## Data brief on crystals that contain platinum: density and mean nearest-neighbour distance

For 10 crystals that contain platinum, I give the density and mean nearest-neighbour distance below. These are calculated values, obtained with optB88-vdW as implemented in SIESTA. Unlike the other columns, the mean atomic mass follows from the formula alone.

```
crystal,density (g/cm³),mean nearest-neighbour distance (Å),mean atomic mass (u)
PtSiSnC (P3m1),8.69,2.1615,88.47
NiPtGe2 (Pmn2_1),10.56,2.4598,99.76
ZrPtSi (Pnma),10.38,2.5991,104.80
PdPtTe2 (R3m),9.55,2.6767,139.18
Rb2Pt3Se2S2 (Cmmm),7.00,2.6847,108.69
FePt (P4/mmm),14.77,2.6994,125.46
La2Zn3Pt3 (Amm2),10.86,2.7430,132.40
NiPt3 (Cu3Au type),18.23,2.7476,160.98
NaPt2 (cubic Laves),12.61,2.8338,137.72
HgPt3 (Cu3Au type),19.22,2.8845,196.46
```

Where the mean nearest-neighbour distance is larger, the mean atomic mass is usually higher too. FePt and PdPtTe2 do not fit the tendency. With 2.6994 Å against 2.6767 Å, FePt has the larger mean nearest-neighbour distance, while its mean atomic mass of 125.46 u is lower than the 139.18 u of PdPtTe2.